# Table of band gap and mean nearest-neighbour distance for crystals that contain nitrogen

Below are the band gap and mean nearest-neighbour distance of 9 crystals that contain nitrogen. All values come from vdW-DF-C09 calculations run in SIESTA.

| crystal | structure | band gap (eV) | mean nearest-neighbour distance (Å) |
|---|---|---|---|
| NaN3 | C2/m | 3.88 | 1.5151 |
| YAl3N4 | Cm | 2.43 | 1.9418 |
| Al2In3N5 | Cm | 0.71 | 1.9811 |
| Al2PN | Amm2 | 0.00 | 1.9964 |
| Ca2ZnN2 | I4/mmm | 0.64 | 2.0589 |
| HfTiMoN3 | Imm2 | 0.00 | 2.1435 |
| LiPbN | P4_2/mmc | 0.00 | 2.1534 |
| HfNbMoN3 | Imm2 | 0.00 | 2.1565 |
| SnNF | half-Heusler | 0.00 | 2.2924 |

Looking at the mean nearest-neighbour distance, SnNF comes out on top with 2.2924 Å, and NaN3 comes last with 1.5151 Å. On the whole, the band gap goes down as the mean nearest-neighbour distance goes up: where the mean nearest-neighbour distance is larger, the band gap is mostly smaller. For Ca2ZnN2 against Al2PN it works the other way: the larger mean nearest-neighbour distance belongs to Ca2ZnN2 (2.0589 Å against 1.9964 Å), but the band gap of Ca2ZnN2 is larger (0.64 eV against 0.00 eV).